### Point defects in crystals that contain oxygen: calculated maximum gap near the Fermi level and distance to the site's neighbours

Using SIESTA, we computed the maximum gap near the Fermi level and distance to the site's neighbours of 12 point defects in crystals that contain oxygen at the PBE level. The results are listed in the table.

```
crystal    crystal structure                                                            defect  max. gap near the Fermi level (eV)  mean distance to neighbours (Å)
La3YO6                    Cm                                                           16.7% N                               3.112                           2.3936
SrTiO3                P4/mmm  Y-doped, +1% biaxial strain in the (001) plane, cell of 30 atoms                               1.980                           2.7327
SrZrO3      cubic perovskite                                         V-doped, cell of 40 atoms                               1.645                           1.9803
HfGe2SnO8                I-4                                                           6.25% F                               1.378                           2.1272
HfSnPb2O6               Amm2                                                           8.33% N                               1.157                           2.1608
InGaZnO4                 R3m                                         F-doped, cell of 28 atoms                               0.977                           2.2027
RbKSn2O3                R-3m                  12.5% Sb, +1% biaxial strain in the (0001) plane                               0.974                           2.0530
SiSn3O8                  R-3                                        Bi-doped, cell of 24 atoms                               0.880                           2.2988
HfSn3O8                 P2/m                                                           12.5% N                               0.811                           2.1590
Pt3PO4F3                  R3                                                           12.5% N                               0.568                           1.8135
In2O3                   R-3c                                                          12.5% Si                               0.536                           1.8942
WMoO6                   P4mm                                                           8.33% H                               0.273                           1.7687
```

The largest distance to the site's neighbours in the table belongs to Y-doped SrTiO3 (2.7327 Å) and the smallest distance to the site's neighbours to WMoO6 with 8.33% H (1.7687 Å). The maximum gap near the Fermi level and the distance to the site's neighbours are positively correlated: where the maximum gap near the Fermi level is larger, the distance to the site's neighbours is usually larger too. Comparing V-doped SrZrO3 and Bi-doped SiSn3O8 shows a deviation from this behaviour, since V-doped SrZrO3 combines a larger maximum gap near the Fermi level (1.645 eV against 0.880 eV) with a distance to the site's neighbours that is smaller (1.9803 Å against 2.2988 Å).